## Calculated band gaps of crystals of three elements

The values of band gaps in this table are calculated, not measured. They come from PBEsol runs in the unnamed plane-wave code for 13 crystals of three elements. The mean atomic mass is not a calculated result. It follows from the formula.

| crystal | mean atomic mass (u) | band gap (eV) |
|---|---|---|
| In8SbAs7 (F-43m) | 97.80 | 0.00 |
| GaIn3As4 (Amm2) | 89.23 | 0.00 |
| La2Ga4Cu (I4/mmm) | 88.61 | 0.00 |
| HfMoC2 (P4/mmm) | 74.62 | 0.00 |
| Ga15InAs16 (I-43m) | 73.73 | 0.33 |
| K2PdBr4 (P4/mmm) | 72.03 | 1.18 |
| SrSnO3 (Pm-3m) | 50.87 | 1.38 |
| MnCu7O4 (R-3m) | 46.98 | 0.00 |
| SrGeO3 (P-62m) | 41.65 | 3.01 |
| Mg3SnO (Pm-3m) | 41.52 | 0.00 |
| Al3InN4 (Pm) | 31.47 | 2.08 |
| RbAlF4 (P4/mmm) | 31.41 | 6.97 |
| MgMnF6 (R-3) | 24.15 | 2.82 |

Where the mean atomic mass is higher, the band gap is mostly smaller. Compare K2PdBr4 with Mg3SnO. The mean atomic mass of K2PdBr4 is higher, at 72.03 u versus 41.52 u. Its band gap, at 1.18 eV versus 0.00 eV, is larger all the same. Al3InN4 and RbAlF4 have nearly the same mean atomic mass, at 31.47 u and 31.41 u. Their band gap differs clearly, at 2.08 eV and 6.97 eV.